## Calculated ionisation energy and electron affinity of films that contain silicon

For each of 12 films that contain silicon, the table gives ionisation energy and electron affinity. Values are results of HSE06 calculations carried out with VASP. Geometry relaxation had been carried out with r2SCAN and was not repeated here.

```
crystal,crystal structure,film,ionisation energy (eV),electron affinity (eV)
SnSiO4(110),C222_1,15.4 Å,9.55,5.142
HfSiO4(100),P-42_1m,6.7 Å,8.97,3.831
ZnSiO3(11-20),R3m,9.4 Å,7.98,3.397
Cu2SiSe3(010),Cc,5.8 Å,5.89,5.428
CuSiAsS(11-20),R3m,3.8 Å,5.84,3.830
Si2Ge3Sn(100),Pmn2_1,"6.1 Å, H-capped",5.09,2.943
SiSn(001),Pmma,"18.3 Å, H-capped",4.52,3.822
CrSi2(0001),P6_422,10.5 Å,4.23,3.775
Mg2Si(110),antifluorite,9.0 Å,4.12,3.120
K2PtSi2(11-20),P-3m1,11.5 Å,3.54,3.326
BaSi2(001),P4_332,15.0 Å,3.03,2.996
Ba2Si(111),antifluorite,4.6 Å,2.25,1.808
```

In general, the electron affinity is larger where the ionisation energy is higher. The relation is a tendency, not a rule. Si2Ge3Sn(100) and K2PtSi2(11-20) do not follow this tendency. Si2Ge3Sn(100) has the higher ionisation energy (5.09 eV against 3.54 eV), but its electron affinity (2.943 eV) is smaller than that of K2PtSi2(11-20) (3.326 eV).